Calculated formation energy, density and mean nearest-neighbour distance of crystals that contain niobium

Listed are 13 crystals that contain niobium and their formation energy, density and mean nearest-neighbour distance. The calculations used PBEsol and were carried out in GPAW 26.7.0. The mean atomic mass is taken from the formula of each crystal. It is not a result of the calculations.

| crystal | structure | mean atomic mass (u) | formation energy (eV/atom) | density (g/cm³) | mean nearest-neighbour distance (Å) |
|---|---|---|---|---|---|
| NbAg | Cmme | 100.39 | 0.06 | 9.82 | 2.764 |
| NbMnInCo | F-43m | 80.40 | -0.01 | 9.49 | 2.634 |
| TiTaNbSi3 | I4mm | 67.66 | -0.28 | 6.83 | 2.525 |
| TaNb5AsP5 | Cm | 72.94 | -1.04 | 7.67 | 2.524 |
| TaNb7P8 | Fmm2 | 67.44 | -1.09 | 7.19 | 2.523 |
| NbCoCuAg | Pmmm | 80.81 | 0.21 | 9.68 | 2.521 |
| NbCo6Ge6 | P6/mmm | 67.87 | -0.33 | 8.96 | 2.426 |
| HfTa4NbC6 | P3m1 | 88.94 | -0.73 | 13.22 | 2.227 |
| TaNb3N4 | C2 | 64.46 | -1.36 | 10.08 | 2.202 |
| HfNb5N6 | P-6m2 | 60.59 | -1.42 | 9.55 | 2.191 |
| SrNbO3 | cubic perovskite | 45.70 | -2.95 | 5.87 | 2.173 |
| ZrTiNb2O8 | Pmm2 | 37.74 | -2.86 | 6.07 | 2.001 |
| NbH | I4/mmm | 46.96 | -0.23 | 7.97 | 1.961 |

There is a broad trend in the table. A higher formation energy tends to go with a higher mean atomic mass, though not in every case. Not every crystal fits. NbH has the higher formation energy (-0.23 eV/atom, against -1.04 eV/atom for TaNb5AsP5) but the lower mean atomic mass (46.96 u, against 72.94 u). The tendency also fails for NbMnInCo and HfTa4NbC6. With -0.01 eV/atom against -0.73 eV/atom, NbMnInCo has the higher formation energy, but its mean atomic mass is lower: 80.40 u compared with 88.94 u for HfTa4NbC6.